For 6 sheets that contain hydrogen I have computed the electron affinity and minimum direct gap with LDA, using GPAW 26.7.0. The results are collected in the table below. The crystal structures used here had previously been relaxed with r2SCAN+D3(BJ).

```
crystal           form  electron affinity (eV)  minimum direct gap (eV)
CaH2O2    single layer                   0.670                    4.545
AlHO2         4 layers                   0.742                    5.121
MgH2O2        3 layers                   1.150                    3.415
ZnCdH4O4      2 layers                   2.175                    2.081
SnH4N2F2      2 layers                   2.750                    3.400
SiH           3 layers                   3.065                    2.225
```

There is a tendency, though not a strict one, for the minimum direct gap to decrease as the electron affinity increases. A counterexample: AlHO2 (electron affinity 0.742 eV, minimum direct gap 5.121 eV) and CaH2O2 (electron affinity 0.670 eV, minimum direct gap 4.545 eV). The electron affinity of AlHO2 is larger, yet its minimum direct gap is larger. The largest electron affinity in the table belongs to SiH and the smallest to CaH2O2.